For 15 chlorine-doped crystals I computed the distance to the site's neighbours and change in volume per atom with CHGNet 0.3.0 in the chgnet package, and the results are collected in the table below.

```
crystal     crystal structure                      defect  mean distance to neighbours (Å)  change in volume (%)
KBiS2                    R-3m  Cl-doped, cell of 28 atoms                             3.19                  1.25
SrS                 rock salt  Cl-doped, cell of 32 atoms                             3.12                 −0.28
ZnInAsTe                  R3m  Cl-doped, cell of 28 atoms                             2.82                 −0.07
Si                    diamond  Cl-doped, cell of 32 atoms                             2.82                  3.63
AlGaCu2S4               I-42m  Cl-doped, cell of 32 atoms                             2.81                  2.08
GaSb              zinc blende  Cl-doped, cell of 32 atoms                             2.79                 −0.08
AlP               zinc blende  Cl-doped, cell of 54 atoms                             2.66                 −0.30
ZrO2                   P2_1/c  Cl-doped, cell of 24 atoms                             2.63                  4.37
In2O3                    Pbcn  Cl-doped, cell of 40 atoms                             2.57                  3.35
TiO2                     Pnma  Cl-doped, cell of 24 atoms                             2.43                  2.53
TeO3                     R-3c  Cl-doped, cell of 32 atoms                             2.38                  5.33
TiIrO4                   Cmmm  Cl-doped, cell of 24 atoms                             2.34                  3.24
MnP2O6                  P-31m  Cl-doped, cell of 27 atoms                             2.29                  6.60
Si2N2O                 Cmc2_1  Cl-doped, cell of 30 atoms                             2.24                  2.85
Al2Ga2GeO8               C2/m  Cl-doped, cell of 26 atoms                             2.20                  8.83
```

As a rough rule in this table, the change in volume per atom is smaller for crystals whose distance to the site's neighbours is larger, although not every pair follows it. The trend breaks for Cl-doped KBiS2 relative to Cl-doped AlP, where a larger distance to the site's neighbours (3.19 Å rather than 2.66 Å) comes with a change in volume per atom that is larger, namely 1.25 % rather than −0.30 %.

The 8 crystals that contain oxygen have a mean change in volume per atom of 4.64 %, against 0.89 % for the rest. Cl-doped AlP and Cl-doped ZrO2 are close in distance to the site's neighbours (2.66 Å compared with 2.63 Å) while their change in volume per atom values, −0.30 % and 4.37 %, are well apart. Looking at the change in volume per atom, the extremes are Cl-doped Al2Ga2GeO8 at 8.83 % and Cl-doped AlP at −0.30 %.